### Calculated electron affinity, band gap and ionisation energy of films that contain nitrogen

Below are 7 films that contain nitrogen with their electron affinity, band gap and ionisation energy. The values come from TPSS calculations in VASP. The crystal structures had previously been relaxed with r2SCAN.

```
crystal        crystal structure    film  electron affinity (eV)  band gap (eV)  ionisation energy (eV)
Ge3N4(0001)               P6_3/m   7.7 Å                   4.955           0.97                    5.93
InN(110)             zinc blende  16.1 Å                   4.774           0.26                    5.04
CaLiN(010)                  Pnma   5.4 Å                   2.532           0.66                    3.19
Hf2N2O(101)               I4/mmm   7.4 Å                   2.264           2.68                    4.95
AlBN2(11-20)                P3m1   8.6 Å                   2.182           2.92                    5.10
ScAlN2(11-20)               P3m1  10.0 Å                   1.846           2.30                    4.15
H4BrN(110)                 P-43m   5.6 Å                   1.631           4.10                    5.73
```

There is a general tendency for the band gap to decrease as the electron affinity increases. The tendency does not hold for Ge3N4(0001) and InN(110). Although Ge3N4(0001) has the larger electron affinity of the two (4.955 eV, 4.774 eV), its band gap of 0.97 eV is larger than the 0.26 eV of InN(110). The largest band gap belongs to H4BrN(110) (4.10 eV) and the smallest to InN(110) (0.26 eV).